Computed band gaps for crystals that contain oxygen

The band gaps in this table rest on calculations with r2SCAN in Quantum ESPRESSO and cover 11 crystals that contain oxygen. A separate method, PBEsol, supplies the relaxed crystal structures used here. The formula gives the mean atomic mass directly. It is not an outcome of the calculations.

```
crystal,mean atomic mass (u),band gap (eV)
KLaTi2O6 (I-42m),36.97,2.5
La4S3O3 (P2/m),69.98,1.5
ReWMo2O12 (I4mm),47.12,0.0
SiO2 (P2_12_12_1),20.03,6.1
Y2TaNbO8 (Pnc2),48.30,3.4
Re2MoO9 (P4/mmm),51.03,0.0
LaScAl2O6 (I-42m),33.38,3.6
Cs2LiVO4 (Cmc2_1),48.46,4.5
CO2 (P6_422),14.67,6.9
ZnCdO2 (P4/mmm),52.45,0.0
SiO2 (P3_221),20.03,6.4
```

Crystals with a larger band gap tend to have a lower mean atomic mass, though not in every case. Against the trend, the mean atomic mass of Cs2LiVO4 is higher than that of KLaTi2O6, 48.46 u against 36.97 u, although its band gap is larger, 4.5 eV against 2.5 eV. Such calculations do not reveal whether each of these crystals can be made. A few of them exist only on paper.